Table of mean nearest-neighbour distance and surface energy for films with (11-20) faces

We calculate the mean nearest-neighbour distance and surface energy of 6 films with (11-20) faces with PET-OMat-S in UPET, and the table below gives the results.

```
crystal            crystal structure   film  mean nearest-neighbour distance (Å)  surface energy (J/m²)
Sc3AlN4(11-20)                  R-3m  6.3 Å                               2.0042                    2.3
ZrHfSe4(11-20)                  R-3m  4.9 Å                               2.6356                   -0.2
ScB2(11-20)                   P6/mmm  6.3 Å                               1.9364                    2.8
Ga2In3As4P(11-20)                R3m  8.4 Å                               2.5242                    0.5
GaBP2(11-20)                    P3m1  3.5 Å                               1.9756                    0.4
CrN(11-20)                   WC type  7.9 Å                               1.9595                    2.5
```

We see mean nearest-neighbour distance and surface energy move in opposite directions in most rows: a crystal with a larger mean nearest-neighbour distance usually has a lower surface energy. Sc3AlN4(11-20) and GaBP2(11-20) go against this tendency: Sc3AlN4(11-20) has the larger mean nearest-neighbour distance (2.0042 Å against 1.9756 Å), yet its surface energy is higher, 2.3 J/m² against 0.4 J/m².